Below you'll find effective hole mass and band gap of 17 crystals of space group I-4, as calculated with LDA in SIESTA. All calculations start from structures already relaxed with PBEsol. Mean atomic masses are taken from the formulas rather than calculated.

<table>
<tr><th>crystal</th><th>hole mass (mₑ)</th><th>band gap (eV)</th><th>mean atomic mass (u)</th></tr>
<tr><td>Al2HgTe4</td><td>0.24</td><td>1.299</td><td>109.28</td></tr>
<tr><td>Ga2CdTe4</td><td>0.19</td><td>1.056</td><td>108.89</td></tr>
<tr><td>Al2CdTe4</td><td>0.28</td><td>1.723</td><td>96.68</td></tr>
<tr><td>Zr2HfSnSe8</td><td>0.35</td><td>0.344</td><td>92.62</td></tr>
<tr><td>ZnAl2Te4</td><td>0.28</td><td>1.648</td><td>89.96</td></tr>
<tr><td>Ga2CdSe4</td><td>0.27</td><td>1.345</td><td>81.11</td></tr>
<tr><td>HfSnS4</td><td>0.97</td><td>1.277</td><td>70.91</td></tr>
<tr><td>In2CdS4</td><td>0.40</td><td>1.496</td><td>67.18</td></tr>
<tr><td>Zr2HfSnS8</td><td>0.50</td><td>0.740</td><td>61.34</td></tr>
<tr><td>Li2CdSiSe4</td><td>0.88</td><td>2.345</td><td>58.78</td></tr>
<tr><td>Ga2CdS4</td><td>0.48</td><td>2.247</td><td>54.30</td></tr>
<tr><td>ZnBeGeSnP4</td><td>0.22</td><td>1.014</td><td>48.70</td></tr>
<tr><td>ZrHfGe2O8</td><td>2.90</td><td>3.788</td><td>45.25</td></tr>
<tr><td>Zr2HfSiO8</td><td>2.03</td><td>4.054</td><td>43.08</td></tr>
<tr><td>Zr2TiSiO8</td><td>2.25</td><td>3.055</td><td>32.20</td></tr>
<tr><td>Li3TlH8N4</td><td>2.67</td><td>1.586</td><td>18.08</td></tr>
<tr><td>LiH2N</td><td>4.21</td><td>3.137</td><td>5.74</td></tr>
</table>

The largest effective hole mass in the table belongs to LiH2N at 4.21 mₑ, and the smallest to Ga2CdTe4 at 0.19 mₑ. There is a tendency for effective hole mass and mean atomic mass to move in opposite directions: where the effective hole mass is larger, the mean atomic mass is usually lower.

Against the tendency, Zr2HfSnSe8 and ZnBeGeSnP4 stand the other way round in mean atomic mass: Zr2HfSnSe8 has the larger effective hole mass (0.35 mₑ vs. 0.22 mₑ), but a mean atomic mass of 92.62 u, which is higher than 48.70 u. Another case that goes against the trend is HfSnS4 versus Ga2CdS4. HfSnS4 has the larger effective hole mass (0.97 mₑ against 0.48 mₑ), yet its mean atomic mass of 70.91 u is higher than the 54.30 u of Ga2CdS4.